Calculated outward shift of the neighbours, defect formation energy and maximum shift of a host atom for 8 point defects in crystals that contain antimony follow. Method: PET-MAD-S 1.6+D3(BJ), program: UPET.

\begin{tabular}{lrrrrr}
\hline
crystal & crystal structure & defect & mean outward shift of neighbours (Å) & defect formation energy (eV) & max. shift of a host atom (Å) \\
\hline
BiSbSe3 & R3m & Bi-on-Sb antisite, −0.5\% biaxial strain in the (0001) plane, cell of 35 atoms & 0.05 & -0.44 & 0.1 \\
Bi3Sb3Te8Se & Cm & Se-on-Te antisite (site 1 of 8), cell of 30 atoms & -0.04 & -0.15 & 0.1 \\
Bi2Sb2Te3Se3 & R3m & Sb-on-Bi antisite (next to 3 Se and 3 Te), cell of 30 atoms & -0.03 & 0.33 & 0.1 \\
BiSb3Te5Se & R3m & Te-on-Sb antisite (site 1 of 3), cell of 30 atoms & 0.00 & 0.98 & 0.0 \\
InSb3Te3Se3 & P1 & Se-on-Sb antisite (site 3 of 3), cell of 30 atoms & 0.15 & 1.19 & 0.5 \\
Sb4Te3Se3 & C2/m & Te vacancy (6-fold site), cell of 29 atoms & -0.11 & 1.72 & 0.3 \\
In2SbAs & P-4m2 & As vacancy, cell of 31 atoms & -0.40 & 2.61 & 0.4 \\
Al4SbAs2P & P-42m & As vacancy, cell of 63 atoms & -0.34 & 3.53 & 0.6 \\
\hline
\end{tabular}

Maximum shift of a host atom is largest for the As vacancy in Al4SbAs2P, at 0.6 Å, and smallest for the Te-on-Sb antisite in BiSb3Te5Se, at 0.0 Å. Crystals with a higher defect formation energy mostly have a larger maximum shift of a host atom as well. Compare the Te-on-Sb antisite in BiSb3Te5Se and the Bi-on-Sb antisite in BiSbSe3: defect formation energy is 0.98 eV and -0.44 eV, maximum shift of a host atom is 0.0 Å and 0.1 Å. So the Te-on-Sb antisite in BiSb3Te5Se has the higher defect formation energy but the smaller maximum shift of a host atom.